## Calculated bulk modulus, density, elastic constant C33 and transverse speed of sound, crystals of space group R3

Here we collect bulk modulus, density, elastic constant C33 and transverse speed of sound of 10 crystals of space group R3, each value calculated with SevenNet-0 using SevenNet.

```
crystal    bulk modulus (GPa)  density (g/cm³)  C33 (GPa)  transverse speed of sound (km/s)
Si5Sn3                   47.5              4.4         74                             1.623
Ga5InAs6                 54.1              5.1        103                             2.184
Fe2RuBiO6               114.5              7.1        141                             2.308
Sc2RuBiO6               131.0              6.5        154                             2.414
TaWMoP3                 216.2             10.2        369                             2.515
Ga5InP6                  72.5              4.1        128                             2.711
Sc2TiBiO6               131.1              5.8        152                             2.835
Na2TaNbO6               111.1              5.6        185                             3.037
Ni3SO6                  173.8              5.4        230                             3.501
Mg2SiGeO6               176.1              4.2        294                             4.695
```

We see a general tendency for a higher bulk modulus to go with a higher elastic constant C33. Compare Sc2TiBiO6 with Na2TaNbO6: the bulk modulus of Sc2TiBiO6 is higher (131.1 GPa against 111.1 GPa), and still its elastic constant C33 is lower, at 152 GPa against 185 GPa. TaWMoP3 has the highest bulk modulus in the table, at 216.2 GPa, and Si5Sn3 the lowest, at 47.5 GPa.